**Calculated maximum shift of a host atom and outward shift of the neighbours of point defects in crystals that contain nitrogen**

Using MACE 0.3.16, the maximum shift of a host atom and outward shift of the neighbours of 10 point defects in crystals that contain nitrogen were calculated with MACE-MPA-0. The results are tabulated below.

| crystal | crystal structure | defect | max. shift of a host atom (Å) | mean outward shift of neighbours (Å) |
|---|---|---|---|---|
| AlN | wurtzite | N vacancy, cell of 35 atoms | 0.073 | −0.067 |
| YSc3Al2N6 | P3m1 | Y vacancy, cell of 47 atoms | 0.105 | 0.093 |
| GaAlN2 | Cm | N vacancy (site 1 of 6), cell of 35 atoms | 0.122 | −0.108 |
| GaIn5N6 | P3m1 | N vacancy (site 2 of 6), cell of 35 atoms | 0.132 | −0.128 |
| B3P2N | Imm2 | B-on-P antisite, cell of 30 atoms | 0.169 | −0.133 |
| Al4GaN5 | R3m | Ga vacancy, cell of 39 atoms | 0.234 | 0.142 |
| Li2SnN2 | P-3m1 | Li vacancy, cell of 44 atoms | 0.273 | −0.074 |
| AlGa5In2N8 | Pm | N vacancy (site 8 of 8), cell of 31 atoms | 0.288 | −0.079 |
| Hf3Ge3N8 | Imm2 | Ge-on-Hf antisite (4-fold site), cell of 28 atoms | 0.337 | −0.058 |
| RuWN | P4/nmm | W vacancy, cell of 23 atoms | 0.695 | −0.085 |

No consistent tendency links the outward shift of the neighbours to the maximum shift of a host atom among the listed crystals. The outward shift of the neighbours is largest for the Ga vacancy in Al4GaN5 and smallest for the B-on-P antisite in B3P2N, with values of 0.142 Å and −0.133 Å respectively.